The table below collects the electron affinity, band gap, mean nearest-neighbour distance and surface energy for 9 films with (110) faces, computed with r2SCAN in the unnamed plane-wave code.

| crystal | crystal structure | film | electron affinity (eV) | band gap (eV) | mean nearest-neighbour distance (Å) | surface energy (J/m²) |
|---|---|---|---|---|---|---|
| K2NaAlF6(110) | Fm-3m | 5.7 Å | 1.4 | 6.33 | 2.00 | 0.6 |
| LaTaO4(110) | Cmc2_1 | 3.8 Å | 1.4 | 4.79 | 1.96 | 0.8 |
| Li2S(110) | antifluorite | 4.0 Å | 1.5 | 3.94 | 2.37 | 0.5 |
| ZnS(110) | zinc blende | 15.4 Å | 3.5 | 2.86 | 2.30 | 0.6 |
| AgGaS2(110) | I-42d | 10.0 Å | 4.1 | 2.11 | 2.31 | 0.5 |
| ScAlN2(110) | P4/mmm | 10.7 Å | 2.0 | 1.74 | 2.08 | 1.1 |
| MgSiP2(110) | I-42d | 16.2 Å | 4.2 | 1.40 | 2.30 | 0.9 |
| SnSeS(110) | Imma | 5.4 Å | 4.7 | 1.27 | 2.52 | 0.3 |
| BAs(110) | zinc blende | 11.9 Å | 4.9 | 0.42 | 2.04 | 1.6 |

As a rough rule in this table, a larger electron affinity goes along with a smaller band gap, with some exceptions. One exception is ZnS(110) against ScAlN2(110): ZnS(110) has the larger electron affinity (3.5 eV against 2.0 eV), yet its band gap is larger, 2.86 eV against 1.74 eV.